**Silver-doped crystals: density of states near the Fermi level and substitution energy**

In this exercise we look at 15 silver-doped crystals. For each one, the density of states near the Fermi level and substitution energy were calculated with PBEsol, using VASP.

```
crystal    crystal structure                                                              defect  DOS within 0.4 eV of the Fermi level (states/eV per atom)  substitution energy (eV)
CaCdAu2              Heusler                                          Ag-doped, cell of 32 atoms                                                       0.36                       0.5
Ba2ZrNbO6             P4/mmm                                          Ag-doped, cell of 40 atoms                                                       0.18                       5.0
PtIrSi2               P2_1/m                                          Ag-doped, cell of 32 atoms                                                       0.19                       2.3
LiPd               CsCl type                                          Ag-doped, cell of 32 atoms                                                       0.30                       0.1
ZnNiSb          half-Heusler                                          Ag-doped, cell of 24 atoms                                                       0.34                       1.1
Au2PdSn3                R-3c                                          Ag-doped, cell of 24 atoms                                                       0.36                       1.0
VMn                CsCl type                                          Ag-doped, cell of 32 atoms                                                       0.65                       3.1
Re2C                P6_3/mmc                                          Ag-doped, cell of 24 atoms                                                       0.36                       4.5
Co2CuS4               spinel                                          Ag-doped, cell of 28 atoms                                                       0.46                       0.8
ZnCuS2                  P3m1  Ag-doped, +2% biaxial strain in the (0001) plane, cell of 36 atoms                                                       0.50                       0.5
Pt4Si3Ge                  Pm                                          Ag-doped, cell of 32 atoms                                                       0.27                       1.9
LaMg2            cubic Laves                                          Ag-doped, cell of 24 atoms                                                       0.97                      −0.3
Ti2Ni           antifluorite                                          Ag-doped, cell of 24 atoms                                                       1.62                       1.7
Mg4GaBi                 R-3m                                          Ag-doped, cell of 24 atoms                                                       0.18                       0.1
Cu3AsS4                P-43m                                          Ag-doped, cell of 32 atoms                                                       0.39                       0.6
```

The density of states near the Fermi level and the substitution energy do not seem to follow each other here in any clear way.